Transverse speed of sound, Young's modulus and volume per atom of elemental crystals

The table below lists transverse speed of sound, Young's modulus and volume per atom for 7 elemental crystals. All values were calculated with PBE+D3(BJ) in GPAW.

```
crystal  structure  transverse speed of sound (km/s)  Young's modulus (GPa)  volume per atom (Å³)
Cu             fcc                             2.569                  162.8                11.418
Al             fcc                             3.752                  103.8                15.816
Ag             fcc                             1.804                   94.0                16.867
Au             fcc                             1.169                   72.7                17.500
Te          P3_121                             1.924                   60.8                31.719
Te           Pm-3m                             1.228                   29.1                31.112
S           P3_121                             2.066                   24.6                23.475
```

The highest Young's modulus belongs to Cu, with 162.8 GPa. The lowest belongs to S, with 24.6 GPa. Volume per atom and Young's modulus mostly move in opposite directions. Where the volume per atom is larger, the Young's modulus is usually lower. Against this, Te (P3_121) has a larger volume per atom than S (31.719 Å³ against 23.475 Å³). Its Young's modulus, 60.8 GPa, is higher than that of S, 24.6 GPa.